We calculated the Fermi velocity and density of states near the Fermi level of 18 crystals of two elements with RPBE, using GPAW 26.7.0, and the results are collected in the table. The geometry of each crystal comes from an earlier relaxation with PBEsol. The mean atomic mass comes straight from the formula and is not an outcome of the calculations.

| crystal | mean atomic mass (u) | mean Fermi velocity (×10⁵ m/s) | DOS within 0.2 eV of the Fermi level (states/eV per atom) |
|---|---|---|---|
| WMo (Cmmm) | 139.9 | 7.703 | 0.53 |
| CeTe (rock salt) | 133.9 | 0.947 | 3.93 |
| Co2Ir (CdI2 type) | 103.4 | 3.222 | 1.29 |
| ZnTe (rock salt) | 96.5 | 6.468 | 0.47 |
| ZrNb3 (P2/m) | 92.5 | 3.502 | 1.52 |
| TaCo3 (Cu3Au type) | 89.4 | 2.704 | 0.89 |
| Al2Pt (antifluorite) | 83.0 | 9.946 | 0.39 |
| TiMo (P2_1/m) | 71.9 | 3.281 | 1.13 |
| MnSe (NiAs type) | 67.0 | 4.050 | 0.71 |
| CoCu3 (Pmmm) | 62.4 | 3.097 | 0.83 |
| AgO (P4_2/mmc) | 61.9 | 3.564 | 0.44 |
| NbC (WC type) | 52.5 | 3.696 | 0.81 |
| NiSi (Pmmn) | 43.4 | 5.845 | 0.27 |
| AlNi (R-3m) | 42.8 | 6.357 | 0.39 |
| Ti3Al (Cu3Au type) | 42.6 | 2.351 | 0.95 |
| CoSi2 (fluorite) | 38.4 | 7.493 | 0.34 |
| NiSi2 (fluorite) | 38.3 | 6.537 | 0.29 |
| CrB2 (P6/mmm) | 24.5 | 2.568 | 0.88 |

On the whole, crystals with a higher density of states near the Fermi level have a lower Fermi velocity, though there are exceptions. One exception is WMo compared with NiSi. Although the density of states near the Fermi level of WMo is higher, at 0.53 states/eV per atom against 0.27 states/eV per atom, its Fermi velocity of 7.703 ×10⁵ m/s is higher than the 5.845 ×10⁵ m/s of NiSi. No crystal in the table exceeds CeTe in density of states near the Fermi level, which reaches 3.93 states/eV per atom there, and none falls below NiSi, at 0.27 states/eV per atom.